This table covers 8 point defects in crystals that contain indium. It shows maximum shift of a host atom and defect formation energy. Each value is a PBEsol result from the unnamed code.

| crystal | crystal structure | defect | max. shift of a host atom (Å) | defect formation energy (eV) |
|---|---|---|---|---|
| Ga4InP5 | R3m | P vacancy (site 5 of 5), cell of 29 atoms | 0.79 | 3.113 |
| AlInIr6 | P4/mmm | In vacancy, cell of 31 atoms | 0.13 | 2.187 |
| Ga2In2AsN3 | R3m | N vacancy (next to 1 Ga and 3 In), cell of 31 atoms | 0.11 | 1.750 |
| GaInSb2 | R3m | Sb-on-Ga antisite (site 1 of 2), cell of 32 atoms | 0.28 | 1.349 |
| In2Ag2SO3 | Pm | Ag vacancy (next to 2 O), cell of 31 atoms | 0.51 | 0.551 |
| AlIn6Sb7 | R3 | Al-on-In antisite (site 2 of 2), cell of 42 atoms | 0.13 | -0.037 |
| AlGaInSb3 | Cm | Ga-on-In antisite, cell of 36 atoms | 0.14 | -0.045 |
| AlIn2AsP2 | Cm | O interstitial, cell of 37 atoms | 0.47 | -2.258 |

In this table, maximum shift of a host atom and defect formation energy show no clear relation. Split the table in two. The 3 crystals that contain antimony average 0.18 Å in maximum shift of a host atom, the others 0.40 Å. The P vacancy in Ga4InP5 has the largest maximum shift of a host atom in the table, at 0.79 Å. The N vacancy in Ga2In2AsN3 has the smallest maximum shift of a host atom, at 0.11 Å.